## Calculated mean nearest-neighbour distance, effective hole mass and effective electron mass for crystals of space group Pm

CP2K calculations at the PBE level gave the mean nearest-neighbour distance, effective hole mass and effective electron mass of the 7 crystals of space group Pm listed here.

```
crystal        mean nearest-neighbour distance (Å)  hole mass (mₑ)  electron mass (mₑ)
BaSr7Zn4S12                                  2.591            0.69               0.302
Ca12AsP3N4                                   2.523            0.39               0.457
HfSiGe2O8                                    1.891            1.58               0.313
Sc2BiSbTe4Se2                                2.834            0.29               0.403
Pb2TeS                                       2.908            0.17               0.590
ZnAl2SiN4                                    1.824            0.95               0.319
MoSnO5                                       1.901            2.10               0.495
```

The mean nearest-neighbour distance is largest for Pb2TeS (2.908 Å) and smallest for ZnAl2SiN4 (1.824 Å). The mean nearest-neighbour distance tends to be smaller where the effective hole mass is larger. Compare MoSnO5 and ZnAl2SiN4: the effective hole mass is 2.10 mₑ against 0.95 mₑ, the mean nearest-neighbour distance 1.901 Å against 1.824 Å, so MoSnO5 combines a larger effective hole mass with a mean nearest-neighbour distance that is larger.